# Calculated density, bulk modulus and shear modulus of crystals of two elements

Here you find 15 crystals of two elements with their density, bulk modulus and shear modulus, each calculated with MACE-MPA-0 in MACE.

```
crystal,density (g/cm³),bulk modulus (GPa),shear modulus (GPa)
FeSi (CsCl type),6.854,348,161.0
NbGe2 (Fddd),8.039,181,111.1
TaMo2 (Cmcm),12.564,303,108.8
HfO2 (P2_1/c),9.912,206,92.2
Ni5Pd (C2/m),9.415,201,83.7
Hf3Al5 (Pmmm),7.780,119,74.0
ZnNi3 (Cu3Au type),8.742,162,67.5
CoCu3 (Cu3Au type),8.843,141,56.5
Cu3Ir (P6_3/mmc),12.577,167,49.7
WSn2 (P6_422),12.074,102,45.7
Fe3Cu5 (P4mm),8.378,131,44.4
SiGe (Pmm2),3.852,78,43.6
BaO2 (I4/mmm),5.384,84,39.1
Al3Cu (Cmmm),3.996,94,28.7
Al5In2 (R-3m),4.413,53,10.8
```

As the bulk modulus rises, the shear modulus tends to rise too. Cu3Ir does not fit this tendency: its bulk modulus is higher than that of Hf3Al5 (167 GPa against 119 GPa), yet its shear modulus is lower, 49.7 GPa against 74.0 GPa. You find a further exception in HfO2 and NbGe2. Although HfO2 has the higher bulk modulus, 206 GPa compared with 181 GPa for NbGe2, its shear modulus of 92.2 GPa is lower than the 111.1 GPa of NbGe2. The shear modulus ranges from 10.8 GPa for Al5In2 up to 161.0 GPa for FeSi.